Formation energy and longitudinal speed of sound for a set of crystals that contain tungsten

Using UPET 0.3.1 with PET-OMat-S, the formation energy and longitudinal speed of sound were calculated for 13 crystals that contain tungsten, and the table below gives the values.

| crystal | formation energy (eV/atom) | longitudinal speed of sound (km/s) |
|---|---|---|
| ZnCdW2Se8 (P2) | -0.1672 | 3.19 |
| WSBr (F-43m) | -0.6231 | 3.35 |
| PtW (P4/nmm) | -0.2011 | 4.28 |
| Al6Pt6W (Cm) | -0.6348 | 4.31 |
| TiTaW2 (Cmm2) | -0.0066 | 4.33 |
| Ni2Pt2W (C2/m) | -0.2368 | 4.69 |
| W2Mo4Si3 (C2) | 0.3513 | 4.84 |
| TaNb4W8Mo (Amm2) | -0.0547 | 4.93 |
| Zr2HfNbW4Si8 (Pm) | -0.3731 | 5.66 |
| Zn6WTeN8 (Pm) | -0.0501 | 5.77 |
| HfW5N6 (P-6m2) | -0.2763 | 5.84 |
| HfW2Si6 (C2/m) | -0.3169 | 6.15 |
| Nb5W3C8 (I4/mmm) | -0.2265 | 7.08 |

Here, formation energy and longitudinal speed of sound vary without any clear connection between them.